Each row of the table is one of 10 crystals of space group P31m. The columns give Poisson's ratio, transverse speed of sound, bulk modulus and mean nearest-neighbour distance, calculated with PBEsol and the program VASP 6.6.1.

| crystal | Poisson's ratio | transverse speed of sound (km/s) | bulk modulus (GPa) | mean nearest-neighbour distance (Å) |
|---|---|---|---|---|
| B6Sb5P | 0.173 | 4.1 | 115 | 2.126 |
| Be5CdTe6 | 0.255 | 2.5 | 56 | 2.456 |
| Ga6As5N | 0.258 | 2.9 | 80 | 2.239 |
| Al6PN5 | 0.264 | 5.6 | 172 | 1.931 |
| Sc2AlIn3N6 | 0.336 | 3.2 | 149 | 2.020 |
| Mg3Zn2CdTe6 | 0.342 | 1.7 | 41 | 2.697 |
| LiAl3Ag2Te6 | 0.351 | 1.7 | 50 | 2.735 |
| Mg3ZnCd2Te6 | 0.351 | 1.7 | 40 | 2.724 |
| Mg3Zn2CdO6 | 0.365 | 2.9 | 126 | 1.992 |
| MgZn3Cd2O6 | 0.386 | 2.3 | 124 | 1.996 |

For LiAl3Ag2Te6 the mean nearest-neighbour distance is 2.735 Å, the largest value in the table. For Al6PN5 it is 1.931 Å, the smallest value. The bulk modulus and the mean nearest-neighbour distance are roughly opposed here. A higher bulk modulus generally comes with a smaller mean nearest-neighbour distance. An exception to the trend: Sc2AlIn3N6 has a higher bulk modulus than Mg3Zn2CdO6 (149 GPa against 126 GPa), but a larger mean nearest-neighbour distance (2.020 Å against 1.992 Å).